PBEsol calculations in Quantum ESPRESSO supply the mean nearest-neighbour distance and work function for the 18 films with (10-10) faces of this table.

```
crystal         crystal structure                    film  mean nearest-neighbour distance (Å)  work function (eV)
LiCdCu2(10-10)           P6_3/mmc                   3.7 Å                               2.4575                4.42
MgGaAu2(10-10)           P6_3/mmc                   3.8 Å                               2.6603                4.29
Pd(10-10)                     hcp                  14.1 Å                               2.6953                5.34
TiWGe(10-10)                P-62m                  12.1 Å                               2.5424                4.38
YSc3In2(10-10)                  –   9 Å, Y at the surface                               2.9556                3.31
MoN(10-10)              NiAs type                  10.0 Å                               2.1104                4.27
ZrN(10-10)                      –  11 Å, N at the surface                               2.2368                4.03
Ni2Ge(10-10)             P6_3/mmc                  13.8 Å                               2.3483                4.79
TiSe(10-10)             NiAs type                   8.7 Å                               2.4841                3.90
CuRhO2(10-10)                R-3m                   4.4 Å                               1.8387                5.62
NbCu(10-10)             NiAs type                  13.8 Å                               2.3984                4.80
PdTe(10-10)             NiAs type                   3.6 Å                               2.6991                4.70
MnFeTe2(10-10)              P-3m1                  10.6 Å                               2.5671                4.64
Ti2NCl(10-10)               P-3m1                   5.3 Å                               2.2111                3.39
NbMnP2(10-10)               P-3m1                   8.5 Å                               2.3460                4.96
Zr3CN2(10-10)                   –   8 Å, C at the surface                               2.2524                4.62
Sc2In(10-10)                    –  9 Å, Sc at the surface                               2.9254                3.77
ZrHfC2(10-10)                R-3m                   4.7 Å                               2.1488                3.90
```

Of the crystals listed, YSc3In2(10-10) has the largest mean nearest-neighbour distance, at 2.9556 Å, and CuRhO2(10-10) the smallest, at 1.8387 Å. The work function and the mean nearest-neighbour distance vary here without a clear connection. A near match in work function (4.29 eV for MgGaAu2(10-10), 4.27 eV for MoN(10-10)) comes with a clear gap in mean nearest-neighbour distance (2.6603 Å against 2.1104 Å).